### The electron affinity, ionisation energy and minimum direct gap of films with (010) faces

VASP was used with optB86b-vdW to calculate the electron affinity, ionisation energy and minimum direct gap of 6 films with (010) faces. The table gives the results. The geometries were not relaxed in these runs. They had been relaxed with r2SCAN before.

| crystal | crystal structure | film | electron affinity (eV) | ionisation energy (eV) | minimum direct gap (eV) |
|---|---|---|---|---|---|
| TaInO4(010) | P2/c | 11.6 Å | 4.1 | 7.163 | 3.185 |
| Ge2SiN4(010) | P2_1/m | 6.0 Å | 4.9 | 6.324 | 1.402 |
| Cd3SeS2(010) | Imm2 | 18.8 Å | 4.8 | 5.896 | 1.050 |
| In3SbAsP(010) | Cm | 6.6 Å | 4.6 | 5.012 | 0.852 |
| K4HfCS6(010) | Imm2 | 11.3 Å | 3.2 | 4.998 | 1.892 |
| CsO(010) | Immm | 12.7 Å | 1.7 | 2.421 | 0.730 |

The ionisation energy tends to follow the electron affinity. It is mostly higher where the electron affinity is larger. Cd3SeS2(010) and TaInO4(010) break the tendency. With 4.8 eV, the electron affinity of Cd3SeS2(010) is larger than the 4.1 eV of TaInO4(010). Its ionisation energy, 5.896 eV, is lower than the 7.163 eV of TaInO4(010). The electron affinity is largest for Ge2SiN4(010) and smallest for CsO(010). The values are 4.9 eV and 1.7 eV.